Results for bismuth-doped crystals: maximum atomic spin moment and gap between filled and empty levels

Below are 6 bismuth-doped crystals with their maximum atomic spin moment and gap between filled and empty levels. All values were calculated with optB86b-vdW in VASP 6.6.1. For the geometries, I used structures that had been relaxed with r2SCAN beforehand.

| crystal | crystal structure | defect | max. spin moment of an atom (μB) | gap between filled and empty levels (eV) |
|---|---|---|---|---|
| Mg2SiO4 | P-3m1 | Bi-doped, cell of 42 atoms | 0.249 | 0.34 |
| KAuS | Cmcm | Bi-doped, cell of 24 atoms | 0.413 | 0.16 |
| Mg2HfGeO6 | R3 | Bi-doped, cell of 40 atoms | 0.164 | 0.13 |
| AlAgTe2 | I-42d | Bi-doped, cell of 32 atoms | 0.332 | 0.04 |
| BeCd3S4 | P-43m | Bi-doped, cell of 32 atoms | 0.261 | 0.00 |
| MgGeP2 | I-42d | Bi-doped, cell of 40 atoms | 0.201 | 0.00 |

Comparing gap between filled and empty levels with maximum atomic spin moment across these crystals, I find no recognisable pattern.